# Results for crystals of three elements, minimum optical phonon frequency, Young's modulus and bulk modulus

This log entry collects the minimum optical phonon frequency, Young's modulus and bulk modulus of 13 crystals of three elements, calculated at the SevenNet-l3i5 level in SevenNet 0.13.0.

```
crystal,structure,min. optical phonon at Γ (cm⁻¹),Young's modulus (GPa),bulk modulus (GPa)
In2SbAs,P3m1,38.20,42,42
KSnF3,cubic perovskite,-112.55,40,42
SrSnF4,R-3m,-63.86,70,68
Cd2HgF6,P-3m1,56.12,63,92
Cr3NiAs4,P-3m1,82.88,116,108
Al2Cu5Ag,Amm2,67.60,77,120
Ir2SiGe,P2_1,67.78,84,127
TiAl4W,Amm2,147.86,123,129
MgZr2O5,Cmcm,78.52,150,140
RuWO5,Amm2,81.62,177,177
Si3Ge3N8,C2,170.49,301,211
Zr2NO,R-3m,147.33,214,226
Hf5Nb3C8,P4mm,58.89,417,260
```

Sorting by minimum optical phonon frequency roughly sorts by Young's modulus as well, with a higher minimum optical phonon frequency usually meaning a higher Young's modulus. An exception is Cr3NiAs4 against Hf5Nb3C8. Its minimum optical phonon frequency is higher (82.88 cm⁻¹ against 58.89 cm⁻¹), yet its Young's modulus is lower (116 GPa against 417 GPa). Of all entries, Si3Ge3N8 comes out with the highest minimum optical phonon frequency (170.49 cm⁻¹) and KSnF3 with the lowest minimum optical phonon frequency (-112.55 cm⁻¹). The 3 crystals that contain fluorine have a mean minimum optical phonon frequency of -40.10 cm⁻¹, against 94.12 cm⁻¹ for the rest. In this table, a minus sign on a phonon frequency means that the frequency is imaginary, and with such a mode the structure cannot be stable in its present form.